## Results table: elastic constant C44, longitudinal speed of sound and Poisson's ratio of crystals of space group Fm-3m

For 16 crystals of space group Fm-3m, the elastic constant C44, longitudinal speed of sound and Poisson's ratio were calculated in GPAW at the PBEsol level and are listed below.

| crystal | C44 (GPa) | longitudinal speed of sound (km/s) | Poisson's ratio |
|---|---|---|---|
| SrCaTi2O6 | 106 | 8.644 | 0.2476 |
| Ba2YBiO6 | 63 | 5.657 | 0.2559 |
| HfTiCl6 | 14 | 5.007 | 0.2637 |
| Rb2NaInF6 | 19 | 4.107 | 0.2691 |
| Cs2NaInF6 | 21 | 3.650 | 0.2805 |
| Ba2NiWO6 | 88 | 5.597 | 0.2834 |
| Rb2MnF6 | 11 | 2.935 | 0.2858 |
| Cs2NaLaCl6 | 7 | 3.148 | 0.2888 |
| Cd6Mo | 55 | 3.998 | 0.2993 |
| Sr2YFeO6 | 46 | 6.654 | 0.3171 |
| CaMnF6 | 10 | 6.097 | 0.3243 |
| Cs2CdPbI6 | 5 | 2.459 | 0.3284 |
| Cs2CdPbCl6 | 7 | 3.268 | 0.3300 |
| Cs2CdPbBr6 | 6 | 2.803 | 0.3300 |
| Cs2InAgBr6 | 10 | 2.964 | 0.3320 |
| Cs2CdPbF6 | 13 | 3.667 | 0.3340 |

Where longitudinal speed of sound is higher, elastic constant C44 is usually higher too. Against the tendency, CaMnF6 shows a higher longitudinal speed of sound than Cs2NaInF6 (6.097 km/s vs. 3.650 km/s), while its elastic constant C44 is lower (10 GPa vs. 21 GPa). At the top of the longitudinal speed of sound range sits SrCaTi2O6 with 8.644 km/s. At the bottom is Cs2CdPbI6 with 2.459 km/s.